# Calculated bulk modulus, band gap and elastic constant C11 of crystals that contain caesium

Listed below are the bulk modulus, band gap and elastic constant C11 of 10 crystals that contain caesium, as calculated with PBE using VASP 6.6.1. Mean atomic masses were obtained from the chemical formulas rather than from the calculations.

| crystal | structure | bulk modulus (GPa) | mean atomic mass (u) | band gap (eV) | C11 (GPa) |
|---|---|---|---|---|---|
| CsHgSb | P6_3/mmc | 19.3 | 151.75 | 0.0 | 48.87 |
| CsRbSnI6 | F-43m | 7.5 | 122.05 | 0.2 | 10.55 |
| CsAu3Se2 | P-3m1 | 7.0 | 146.96 | 2.2 | 12.28 |
| CsLiS | P6_3/mmc | 23.6 | 57.30 | 2.3 | 47.13 |
| Cs2LiLaI6 | Fm-3m | 12.4 | 117.31 | 3.0 | 19.10 |
| CsRbZrCl6 | F-43m | 9.0 | 58.03 | 3.7 | 13.90 |
| Cs2Rb2BrCl3 | P4mm | 14.7 | 77.88 | 4.6 | 23.74 |
| Cs2ClF | R-3m | 15.6 | 80.07 | 4.9 | 22.63 |
| CsRbF2 | R-3m | 22.8 | 64.09 | 5.4 | 37.00 |
| CsCaF3 | cubic perovskite | 46.9 | 46.00 | 6.9 | 92.32 |

The bulk modulus ranges from 7.0 GPa for CsAu3Se2 to 46.9 GPa for CsCaF3. Where the elastic constant C11 is higher, the bulk modulus is mostly higher too. One deviation from the trend is found when CsHgSb is compared with CsLiS: with a higher elastic constant C11 (48.87 GPa against 47.13 GPa), CsHgSb nevertheless has a bulk modulus that is lower (19.3 GPa against 23.6 GPa). It is known that PBE usually gives band gaps smaller than those measured.